For 11 crystals of space group P-3m1, density and volume per atom were calculated with PBE using the unnamed plane-wave code and are tabulated below. Mean atomic masses follow from the formulas, not from the calculations.

```
crystal  mean atomic mass (u)  density (g/cm³)  volume per atom (Å³)
Si3N2                    22.5             2.61                 14.27
Zn2Tl                   111.7             8.58                 21.62
PdPt2S6                  76.5             5.46                 23.27
W3N2                    115.9            12.12                 15.88
In3Cl2                   83.1             4.25                 32.45
Y2ScAu                  104.9             6.18                 28.19
NaCl                     29.2             2.08                 23.35
AlH2                      9.7             1.94                  8.27
NiPt5                   172.3            19.18                 14.92
CdPbO2                   87.9             9.15                 15.95
SiSn5                   103.6             5.08                 33.90
```

The density ranges from 1.94 g/cm³ for AlH2 to 19.18 g/cm³ for NiPt5. Crystals with a higher mean atomic mass mostly have a higher density. Y2ScAu is an exception: its mean atomic mass is higher than that of CdPbO2 (104.9 u against 87.9 u), yet its density is lower (6.18 g/cm³ against 9.15 g/cm³). Y2ScAu has heavier atoms yet is less dense than CdPbO2, because they take up more room: 28.19 Å³ per atom against 15.95 Å³.